## Table of minimum direct gaps for crystals of space group I-4 that contain sulfur

Using VASP with HSE06, we calculated the minimum direct gaps for 11 crystals of space group I-4 that contain sulfur. The table shows what came out. We took the crystal structures as relaxed beforehand with PBEsol. Unlike the other columns, the mean atomic mass is not calculated here but taken from the formula.

| crystal | mean atomic mass (u) | minimum direct gap (eV) |
|---|---|---|
| BeSO4 | 18 | 9.210 |
| MgSO4 | 20 | 7.431 |
| ZnSO4 | 27 | 7.178 |
| VBS4 | 32 | 1.492 |
| LiZnPS4 | 33 | 4.238 |
| CdSO4 | 35 | 5.986 |
| ZrHfTiSiS8 | 50 | 1.292 |
| Li2GePbS4 | 53 | 2.618 |
| Cu2ZnSnS4 | 55 | 1.317 |
| MgAg2SnS4 | 61 | 1.848 |
| Cu2HgSnS4 | 72 | 0.695 |

On the whole, the minimum direct gap goes down as the mean atomic mass goes up: where the mean atomic mass is higher, the minimum direct gap tends to be smaller. The tendency does not hold everywhere. Compare MgAg2SnS4 and ZrHfTiSiS8: the mean atomic mass is 61 u for MgAg2SnS4 and 50 u for ZrHfTiSiS8, while the minimum direct gap is 1.848 eV for MgAg2SnS4 and 1.292 eV for ZrHfTiSiS8, so the minimum direct gap of MgAg2SnS4 is larger. Not every crystal in this set is necessarily one that can be made. Calculations like these do not settle that question, and some of the entries exist only on paper.